The table listed the net spin moment per atom, density, degree of spin polarisation near the Fermi level and formation energy of 7 crystals of space group Cmmm, calculated with PBE in VASP.

```
crystal,net moment per atom (μB),density (g/cm³),degree of spin polarisation (%),formation energy (eV/atom)
Fe5Pt,2.309,10.4,48.10,-0.068
Fe5Pt3,1.875,13.3,54.34,-0.144
MnWO4,0.733,7.4,50.75,-1.905
MgFeF4,0.667,3.6,100.00,-2.720
CrNiPdPt,0.587,12.4,44.58,-0.004
CrPS2O2,0.509,3.8,53.45,-0.779
VCrS2O2,0.494,4.2,62.28,-1.298
```

The crystals with the higher degree of spin polarisation near the Fermi level generally had the lower formation energy. An exception was Fe5Pt3: its degree of spin polarisation near the Fermi level of 54.34 % was higher than the 50.75 % of MnWO4, yet its formation energy, -0.144 eV/atom, was higher than that of MnWO4, -1.905 eV/atom. MgFeF4 showed the highest degree of spin polarisation near the Fermi level in the table (100.00 %), while the lowest degree of spin polarisation near the Fermi level, 44.58 %, was found for CrNiPdPt.